Calculated mean nearest-neighbour distance, Poisson's ratio and elastic constant C33 of crystals of space group P-6m2

Calculations with MACE-MPA-0 in MACE 0.3.16 provided the mean nearest-neighbour distance, Poisson's ratio and elastic constant C33 of the 9 crystals of space group P-6m2 listed here.

\begin{tabular}{lrrr}
\hline
crystal & mean nearest-neighbour distance (Å) & Poisson's ratio & C33 (GPa) \\
\hline
TaV2N3 & 2.112 & 0.33 & 483 \\
Ti2TaN3 & 2.169 & 0.31 & 704 \\
NbMo3N4 & 2.173 & 0.29 & 838 \\
Ni7Si4 & 2.318 & 0.35 & 287 \\
TaCo4Mo & 2.476 & 0.33 & 330 \\
VPt4Ge & 2.579 & 0.43 & 264 \\
CoRu2Mo & 2.600 & 0.33 & 495 \\
Sc2Se2S & 2.633 & 0.34 & 157 \\
MgAg6P4 & 2.678 & 0.46 & 98 \\
\hline
\end{tabular}

The elastic constant C33 and the mean nearest-neighbour distance tend to run in opposite directions: a higher elastic constant C33 usually comes with a smaller mean nearest-neighbour distance. CoRu2Mo does not follow this tendency: its elastic constant C33 is higher than that of Ni7Si4 (495 GPa compared with 287 GPa), yet its mean nearest-neighbour distance is larger (2.600 Å compared with 2.318 Å). The mean nearest-neighbour distance ranges from 2.112 Å for TaV2N3 to 2.678 Å for MgAg6P4.